The following 16 crystals that contain oxygen were calculated with PBE+D3 in GPAW 26.7.0, and the table reports their band gaps. Before these calculations, all structures were relaxed with r2SCAN. Unlike the other columns, the mean atomic mass is obtained from the formula rather than from the calculations.

| crystal | structure | band gap (eV) | mean atomic mass (u) |
|---|---|---|---|
| SiO2 | P3_221 | 6.03 | 20.0 |
| SiO2 | P6_222 | 5.96 | 20.0 |
| AlPO4 | I-4 | 5.89 | 20.3 |
| SiO2 | rutile | 5.30 | 20.0 |
| SiGeO4 | C222_1 | 4.51 | 27.5 |
| CaSiO3 | R-3c | 3.78 | 23.2 |
| Mg2SiGeO6 | Cc | 3.75 | 24.5 |
| CaGeO3 | R-3c | 3.04 | 32.1 |
| LaAl2BiO6 | R32 | 2.76 | 49.8 |
| SnSiO4 | Pmma | 2.39 | 35.1 |
| AlCuO2 | P6_3/mmc | 1.94 | 30.6 |
| MgSnO2 | Imma | 1.77 | 43.8 |
| NaCuO2 | Cmc2_1 | 1.04 | 29.6 |
| NaCuO2 | Cmcm | 0.43 | 29.6 |
| NaCuO2 | P4/mmm | 0.00 | 29.6 |
| AlCuO2 | P3m1 | 0.00 | 30.6 |

The mean atomic masses and band gaps broadly run against each other: where the mean atomic mass is higher, the band gap is mostly smaller. A case that does not fit is the comparison of LaAl2BiO6 (mean atomic mass 49.8 u, band gap 2.76 eV) with NaCuO2 (P4/mmm) (mean atomic mass 29.6 u, band gap 0.00 eV), where the higher mean atomic mass is accompanied by a larger band gap. Splitting the table by whether the crystals contain copper gives mean band gaps of 0.68 eV for those 5 and 4.11 eV for the rest.